Here we look at 18 aluminium-doped crystals. For each one, the distance to the site's neighbours, change in volume per atom and substitution energy were computed with PET-OMAD-S, using UPET, and the results are collected in the table.

\begin{tabular}{lrrrrr}
\hline
crystal & crystal structure & defect & mean distance to neighbours (Å) & change in volume (\%) & substitution energy (eV) \\
\hline
Ti2GaN & P6\_3/mmc & Al-doped, cell of 32 atoms & 2.87 & 0.22 & 0.22 \\
Ta5Si3 & I4/mcm & Al-doped, cell of 32 atoms & 2.78 & 0.63 & 0.96 \\
Nb5Si3 & P6\_3/mcm & Al-doped, cell of 32 atoms & 2.77 & 0.56 & 1.28 \\
Mg3Ni3As4 & P-43m & Al-doped, cell of 30 atoms & 2.66 & -0.69 & 0.64 \\
Cd3Se2S & P-3m1 & Al-doped, cell of 24 atoms & 2.64 & -1.41 & -0.58 \\
NbSnS2 & P6\_3/mmc & Al-doped, cell of 32 atoms & 2.62 & -1.56 & 0.37 \\
CaRu4Sn6 & I-42m & Al-doped, cell of 33 atoms & 2.62 & -0.81 & 0.14 \\
PdSi & Pnma & Al-doped, cell of 32 atoms & 2.60 & 0.22 & -0.55 \\
TaSiAs & P4/nmm & Al-doped, cell of 24 atoms & 2.58 & 0.68 & 0.56 \\
SiGe2Sn & P3m1 & Al-doped, cell of 36 atoms & 2.45 & -1.07 & 0.11 \\
SiGe3 & P-6m2 & Al-doped, cell of 32 atoms & 2.43 & 0.69 & 0.23 \\
In4AsP3 & R3m & Al-doped, cell of 32 atoms & 2.42 & -1.36 & -0.56 \\
Si2Ge3C & P3m1 & Al-doped, cell of 24 atoms & 2.39 & -0.08 & 0.46 \\
Cu2ZnSnS4 & I-42m & Al-doped, cell of 32 atoms & 2.28 & -1.86 & -1.67 \\
GaInAsN & I2\_12\_12\_1 & Al-doped, cell of 32 atoms & 2.22 & -1.85 & -1.16 \\
PbO2 & Pnma & Al-doped, cell of 24 atoms & 2.10 & -2.84 & -3.08 \\
Ge3SnC4 & Pm & Al-doped, cell of 32 atoms & 2.01 & 0.19 & -0.56 \\
Rh3IrO8 & C2/m & Al-doped, cell of 24 atoms & 1.91 & -1.48 & -4.92 \\
\hline
\end{tabular}

The highest substitution energy belongs to Al-doped Nb5Si3 (1.28 eV), the lowest to Al-doped Rh3IrO8 (−4.92 eV). There is a tendency here, though not a strict law. A higher substitution energy generally goes with a larger change in volume per atom. Not every pair follows this rule. Al-doped NbSnS2 has a higher substitution energy than Al-doped Ge3SnC4 (0.37 eV against −0.56 eV), yet its change in volume per atom is smaller: −1.56 % against 0.19 %. The same kind of deviation appears for Al-doped Mg3Ni3As4 and Al-doped SiGe3. Although Al-doped Mg3Ni3As4 has the higher substitution energy of the two (0.64 eV versus 0.23 eV), its change in volume per atom is smaller: −0.69 % for Al-doped Mg3Ni3As4 and 0.69 % for Al-doped SiGe3. For Al-doped PdSi, the substitution energy is −0.55 eV and the change in volume per atom is 0.22 %. For Al-doped In4AsP3, the substitution energy is −0.56 eV, close to that of Al-doped PdSi, but the change in volume per atom is −1.36 %. Group the crystals by whether they contain silicon. The 7 that do have a mean substitution energy of 0.44 eV, the others one of −1.01 eV. Each defect is neutral, and its energy is for atoms exchanged with the pure elements.